Fermi velocity, minimum optical phonon frequency and maximum zone-centre phonon frequency without LO shift of crystals that contain tungsten

The Fermi velocity, minimum optical phonon frequency and maximum zone-centre phonon frequency without LO shift given here for 8 crystals that contain tungsten are results of RPBE calculations carried out with SIESTA.

| crystal | mean Fermi velocity (×10⁵ m/s) | min. optical phonon at Γ (cm⁻¹) | max. phonon at Γ, no LO shift (cm⁻¹) |
|---|---|---|---|
| TiWC (P3m1) | 2.132 | 175.66 | 663.9 |
| WSi2 (P4/mmm) | 3.564 | 193.13 | 481.4 |
| Pt3W (I4/mmm) | 4.104 | 90.95 | 169.7 |
| ZrW2Mo (P2/m) | 4.761 | 129.39 | 253.2 |
| RuW (P4/mmm) | 5.769 | 134.62 | 203.0 |
| RhW (P4/mmm) | 7.197 | 135.20 | 177.5 |
| TaWMo2 (P2/m) | 7.242 | 141.51 | 231.3 |
| IrW (P4/mmm) | 7.786 | 111.51 | 145.9 |

A tendency is seen for the Fermi velocity to be lower in crystals whose maximum zone-centre phonon frequency without LO shift is higher. TaWMo2 does not follow this tendency. Compared with Pt3W, it has the higher maximum zone-centre phonon frequency without LO shift (231.3 cm⁻¹ against 169.7 cm⁻¹), but the higher Fermi velocity (7.242 ×10⁵ m/s against 4.104 ×10⁵ m/s). The highest Fermi velocity in the table is found for IrW (7.786 ×10⁵ m/s), the lowest for TiWC (2.132 ×10⁵ m/s).